## Sheets that contain vanadium, with calculated density of states near the Fermi level and mean nearest-neighbour distance

Each row of the table is one of 14 sheets that contain vanadium, and the columns give its density of states near the Fermi level and mean nearest-neighbour distance. The numbers were calculated in VASP 6.6.1 with PBEsol.

```
crystal    DOS within 0.2 eV of the Fermi level (states/eV per atom)  mean nearest-neighbour distance (Å)
VMoO5                                                           0.22                                 1.72
VMoS4                                                           0.53                                 2.34
VMoSe2S2                                                        0.47                                 2.39
VWSe3S                                                          0.66                                 2.41
VMoSe4                                                          0.64                                 2.47
VMn2SbS5                                                        0.53                                 2.49
V2Te3S                                                          0.67                                 2.49
VPtTe2Se2                                                       0.54                                 2.51
VSbP2Cl2                                                        0.63                                 2.54
VAlTe2Se2                                                       0.45                                 2.54
VMn2SbSe5                                                       0.52                                 2.62
VMoTe4                                                          0.67                                 2.66
VTe2                                                            0.61                                 2.68
VWTe4                                                           0.39                                 2.70
```

Knowing the density of states near the Fermi level of a crystal in this table tells you little about its mean nearest-neighbour distance.